**Data on crystals that contain antimony: formation energy, volume per atom, shear modulus and density**

The table below lists the formation energy, volume per atom, shear modulus and density of 19 crystals that contain antimony, calculated with MACE-MPA-0 in MACE 0.3.16.

| crystal | structure | formation energy (eV/atom) | volume per atom (Å³) | shear modulus (GPa) | density (g/cm³) |
|---|---|---|---|---|---|
| Ba4BiSb2AsO12 | I4/mmm | −2.110 | 15.458 | 60 | 6.8 |
| TaSbP4O10 | Pc | −1.872 | 15.272 | 21 | 4.0 |
| Sr4BiSb | Cmcm | −0.793 | 38.676 | 18 | 4.9 |
| LaInRh2Sb | I4mm | −0.680 | 22.607 | 22 | 8.5 |
| Al2Ga2In2SbAs5 | C2 | −0.295 | 26.502 | 27 | 4.8 |
| Al2In6SbAs7 | Amm2 | −0.264 | 28.733 | 22 | 5.0 |
| Ga2In6SbAsP6 | Cm | −0.238 | 26.567 | 27 | 4.7 |
| AlGaInSb2As | Cm | −0.203 | 29.675 | 24 | 4.9 |
| In5Sb2As2P | Cm | −0.175 | 31.383 | 19 | 5.3 |
| In2Ni3Sb | P6/mmm | −0.168 | 17.521 | 44 | 8.3 |
| Al2Ga3InSb6 | P31m | −0.161 | 30.763 | 24 | 5.0 |
| InAlSb2 | P-4m2 | −0.139 | 32.816 | 20 | 4.9 |
| MnCoSb4 | P2/m | −0.105 | 21.247 | 45 | 7.8 |
| Sn2BiSb3Te8 | Pm | −0.103 | 32.575 | 9 | 6.7 |
| Bi2Sb2Te3Se3 | Pm | −0.022 | 32.303 | 7 | 6.6 |
| Ni3Cu3Sb2 | P-4m2 | −0.016 | 13.726 | 45 | 9.2 |
| BiSb | R3m | −0.010 | 34.752 | 12 | 7.9 |
| Mg3Si2GeSb6 | P31m | 0.034 | 32.245 | 6 | 4.0 |
| FeCu3Sb2 | P4mm | 0.124 | 16.044 | 29 | 8.5 |

On the whole, the volume per atom runs against the shear modulus, with a higher shear modulus usually accompanied by a smaller volume per atom. One case against the tendency: Al2Ga2In2SbAs5, with a higher shear modulus than TaSbP4O10 (27 GPa against 21 GPa), has a volume per atom of 26.502 Å³, which is larger than the 15.272 Å³ of TaSbP4O10. For shear modulus, the extremes are Ba4BiSb2AsO12 with 60 GPa and Mg3Si2GeSb6 with 6 GPa.